### Density of states near the Fermi level and Fermi velocity of crystals of space group R-3m

We ran LDA (VWN) calculations in FLEUR MaX-R8.1 for 18 crystals of space group R-3m. The table shows the resulting density of states near the Fermi level and Fermi velocity. Before these calculations, all structures had been relaxed with PBEsol. Mean atomic masses were not calculated. They were taken from the formulas.

| crystal | DOS within 0.2 eV of the Fermi level (states/eV per atom) | mean atomic mass (u) | mean Fermi velocity (×10⁵ m/s) |
|---|---|---|---|
| AlCo | 1.00 | 42.96 | 3.3 |
| TiTaC2 | 0.30 | 63.21 | 6.8 |
| ZrTaC2 | 0.29 | 74.05 | 7.2 |
| Sc2C | 0.86 | 33.97 | 1.8 |
| NiHgO2 | 0.49 | 72.82 | 3.1 |
| Pt | 1.82 | 195.08 | 3.6 |
| HgCdTe2 | 0.54 | 142.05 | 6.6 |
| ZrTiN2 | 0.39 | 41.78 | 6.9 |
| NaMoO2 | 0.27 | 37.73 | 6.5 |
| W3Mo | 0.50 | 161.87 | 7.9 |
| FeCo | 1.80 | 57.39 | 2.5 |
| ZrSnS2 | 0.57 | 68.51 | 5.4 |
| AlNi | 0.39 | 42.84 | 6.5 |
| CuAuTe2 | 0.48 | 128.93 | 8.6 |
| CoGe | 0.89 | 65.78 | 3.3 |
| CuSbTe2 | 0.34 | 110.13 | 8.7 |
| La2C | 0.71 | 96.61 | 4.0 |
| Y2C | 0.95 | 63.27 | 2.3 |

The Fermi velocity ranges from 1.8 ×10⁵ m/s for Sc2C to 8.7 ×10⁵ m/s for CuSbTe2. A higher density of states near the Fermi level mostly goes with a lower Fermi velocity here.

Compare CuAuTe2 (density of states near the Fermi level 0.48 states/eV per atom, Fermi velocity 8.6 ×10⁵ m/s) with NaMoO2 (density of states near the Fermi level 0.27 states/eV per atom, Fermi velocity 6.5 ×10⁵ m/s). Here the crystal with the higher density of states near the Fermi level has the higher Fermi velocity. The 3 crystals that contain tellurium have a mean Fermi velocity of 8.0 ×10⁵ m/s. The others average 4.7 ×10⁵ m/s. In the series Sc2C 1.8 ×10⁵ m/s, Y2C 2.3 ×10⁵ m/s, La2C 4.0 ×10⁵ m/s, each heavier element gives a larger value of Fermi velocity.